This table covers 10 crystals of 5 elements. Its columns hold the volume per atom and band gap, which we obtain from PBEsol calculations in VASP. The formula gives the mean atomic mass directly, independent of the calculations.

| crystal | structure | mean atomic mass (u) | volume per atom (Å³) | band gap (eV) |
|---|---|---|---|---|
| Zr4TaNbMo2N8 | Fmm2 | 58.92 | 10.9 | 0.000 |
| YSc4AlIn2N8 | C2/m | 39.84 | 11.6 | 1.074 |
| NaLiLa2Hf4O12 | P1 | 60.68 | 12.9 | 3.756 |
| ZrSi2GeSn2N8 | Pm | 40.68 | 13.5 | 1.355 |
| BaSrZrPbO6 | F-43m | 61.94 | 14.9 | 2.454 |
| ZrTi2VSi2Ge2 | Pmmm | 54.92 | 15.2 | 0.000 |
| Hf4TiTaNb2Si8 | Cmmm | 84.58 | 16.0 | 0.000 |
| ZrZnCuAgSe4 | I-4 | 80.49 | 23.9 | 0.829 |
| K2InTlSe2O2 | Pmm2 | 73.42 | 26.3 | 0.000 |
| CsAg2IBrCl | Pmmn | 98.48 | 34.0 | 2.120 |

Across the table, the volume per atom and the band gap vary without a clear pattern between them. On average, the band gap is 2.070 eV for the 3 crystals that contain oxygen and 0.768 eV for the others. PBEsol usually gives band gaps that are smaller than the measured values.